### Calculated band gap, electron affinity and ionisation energy for films that contain sulfur

Here are the band gap, electron affinity and ionisation energy for 9 films that contain sulfur. All values were calculated with PBEsol+D3(BJ), using SIESTA. The crystal structures were relaxed beforehand with a different method, PBE.

\begin{tabular}{lrrrrr}
\hline
crystal & crystal structure & film & band gap (eV) & electron affinity (eV) & ionisation energy (eV) \\
\hline
MgZn3Se2S2(11-20) & P3m1 & 4.0 Å & 3.228 & 3.1 & 6.3 \\
Mg2SeS(11-20) & R3m & 10.3 Å & 2.820 & 3.3 & 6.1 \\
ZnS(11-20) & R3m & 5.8 Å & 2.972 & 3.1 & 6.1 \\
Zn3Se2S(11-20) & P3m1 & 8.0 Å & 2.240 & 3.7 & 6.0 \\
Zn3HgS4(010) & Cm & 5.9 Å & 2.410 & 3.5 & 5.9 \\
In2SeS2(100) & C2 & 14.8 Å & 0.497 & 5.4 & 5.9 \\
BaAg2SnS4(001) & I222 & 8.3 Å & 1.377 & 3.9 & 5.3 \\
Zn5TeSeS3(100) & Imm2 & 8.0 Å & 1.648 & 3.5 & 5.1 \\
LaSO(110) & Cmce & 10.9 Å & 1.781 & 1.7 & 3.5 \\
\hline
\end{tabular}

- Of all the crystals here, In2SeS2(100) has the largest electron affinity (5.4 eV), while LaSO(110) has the smallest (1.7 eV).
- As a rule, a larger electron affinity goes with a smaller band gap in this table, with some exceptions.
- This does not hold for Mg2SeS(11-20) and LaSO(110). Although Mg2SeS(11-20) has a larger electron affinity, 3.3 eV against 1.7 eV, its band gap of 2.820 eV is larger than the 1.781 eV of LaSO(110).